This entry collects the outward shift of the neighbours, defect formation energy and maximum shift of a host atom of 6 carbon vacancies in crystals that contain carbon. All values come from PET-OMat-S calculations run in UPET.

```
crystal,crystal structure,defect,mean outward shift of neighbours (Å),defect formation energy (eV),max. shift of a host atom (Å)
SiC,R3m,"C vacancy (site 4 of 5), cell of 39 atoms",0.051,3.479,0.06
ZrHfC2,P4/nmm,"C vacancy (next to 5 Hf and 1 Zr), cell of 31 atoms",0.077,1.359,0.08
Si4Ge3Sn2C3,P3m1,"C vacancy (site 2 of 3), cell of 35 atoms",-0.603,0.244,0.60
Ti4C3,C2/m,"C vacancy (5-fold site), +3% biaxial strain in the (10-10) plane, cell of 27 atoms",0.018,0.874,0.28
HfSiC2,P3m1,"C vacancy (site 2 of 6), cell of 35 atoms",0.050,1.501,0.21
Nb2Si3C5,Imm2,"C vacancy (site 2 of 3), cell of 29 atoms",-0.146,0.827,0.24
```

- The highest defect formation energy in the set belongs to the C vacancy in SiC (3.479 eV), and the lowest belongs to the C vacancy in Si4Ge3Sn2C3 (0.244 eV).
- Sorting the table by defect formation energy shows the maximum shift of a host atom changing in the opposite direction in most cases, if not in all.
- Among the crystals that break the pattern are the C vacancy in Ti4C3 and the C vacancy in Nb2Si3C5, where a higher defect formation energy for the C vacancy in Ti4C3 (0.874 eV against 0.827 eV) goes with a larger maximum shift of a host atom (0.28 Å against 0.24 Å).